**Table: static permittivity, elastic constant C12 and elastic constant C11 of crystals that contain barium**

The table below lists the static permittivity, elastic constant C12 and elastic constant C11 of 16 crystals that contain barium, all calculated with PBE in VASP.

```
crystal	structure	static relative permittivity	C12 (GPa)	C11 (GPa)
Ba2SrTi3O9	P3m1	46.67	68	236
Ba2TiPbO6	Fm-3m	62.69	78	235
Ba2ZrPbO6	Fm-3m	45.69	73	233
BaTiO3	R3m	31.47	60	222
Ba2CaWO6	I4/m	29.15	74	182
Ba2CaMoO6	I4/m	33.95	74	178
Ba2SnO4	I4/mmm	19.83	46	169
BaNa2MgN2O8	P-3	12.17	67	149
BaMg2P2	P-3m1	16.30	28	98
BaSrF4	R-3m	8.44	42	90
BaMg2As2	P-3m1	16.84	24	87
Ba2O3	I4_1md	21.47	20	86
Ba4Se3S	Pm-3m	15.85	15	82
Ba4TeSe3	Pm-3m	15.42	12	76
BaYbPBr	R3m	14.98	20	59
Ba3CaCl8	Pm-3m	10.65	18	58
```

At the top of the range for static permittivity stood Ba2TiPbO6 with 62.69, and at the bottom stood BaSrF4 with 8.44. In most cases, a crystal with a higher elastic constant C11 also showed a higher static permittivity. BaNa2MgN2O8 and Ba2O3 were one exception. Although BaNa2MgN2O8 had the higher elastic constant C11 (149 GPa, against 86 GPa for Ba2O3), its static permittivity of 12.17 was lower than the 21.47 of Ba2O3. For BaSrF4 and Ba4TeSe3 the tendency did not hold either. The elastic constant C11 was 90 GPa for BaSrF4 and 76 GPa for Ba4TeSe3, so the elastic constant C11 of BaSrF4 was higher. The static permittivity was 8.44 for BaSrF4 and 15.42 for Ba4TeSe3, so the static permittivity of BaSrF4 was lower. For the 3 crystals that contain titanium, the mean static permittivity came to 46.94. For the remaining crystals it came to 20.06. Some of these crystals exist only on paper. Calculations of this kind gave no indication whether all of them can be made.